### Crystals of three elements and their band gaps

In this section I turn to 13 crystals of three elements. Their band gaps, as listed below, come from calculations with PBE+D3 that I carried out in SIESTA 5.4.2. I did not relax the structures with the method used for the properties but beforehand, with PBEsol. Unlike the other columns, the mean atomic mass requires no calculation of the kind described here, since it is fixed by the formula.

| crystal | structure | band gap (eV) | mean atomic mass (u) |
|---|---|---|---|
| Cd5Te4S | R3m | 0.44 | 110 |
| Zn2TeSe | R3m | 0.79 | 84 |
| Lu2MgS4 | spinel | 1.68 | 72 |
| Cd2HgF6 | Immm | 2.24 | 60 |
| Ga2InP3 | I-4m2 | 1.39 | 58 |
| Al3As2P | P3m1 | 1.39 | 44 |
| AlGa2P3 | Cc | 1.61 | 43 |
| Ga3InO6 | R3 | 2.12 | 42 |
| AlInO3 | P6_3/mmc | 2.33 | 38 |
| Si2GeN4 | Imma | 1.83 | 26 |
| Si2GeN4 | Pm | 3.83 | 26 |
| Mg5ZnO6 | C2/m | 3.76 | 24 |
| Al2SiO5 | Pnma | 5.07 | 20 |

On the whole, crystals with a larger band gap have a lower mean atomic mass, although there are exceptions. Consider Cd2HgF6 and AlGa2P3. The band gap is 2.24 eV for Cd2HgF6 and 1.61 eV for AlGa2P3, so Cd2HgF6 has the larger band gap. Its mean atomic mass, however, is higher: 60 u, as against 43 u.

Lu2MgS4 and Al3As2P also run against the tendency: the band gap is 1.68 eV for Lu2MgS4 and 1.39 eV for Al3As2P, yet the mean atomic mass is 72 u for Lu2MgS4 and 44 u for Al3As2P, so the mean atomic mass of Lu2MgS4 is higher. I have separated the 3 crystals that contain silicon from the rest. Their mean band gap is 3.58 eV, against 1.77 eV for the others. Of the crystals in the table, Al2SiO5 has the largest band gap, 5.07 eV, and Cd5Te4S the smallest, 0.44 eV.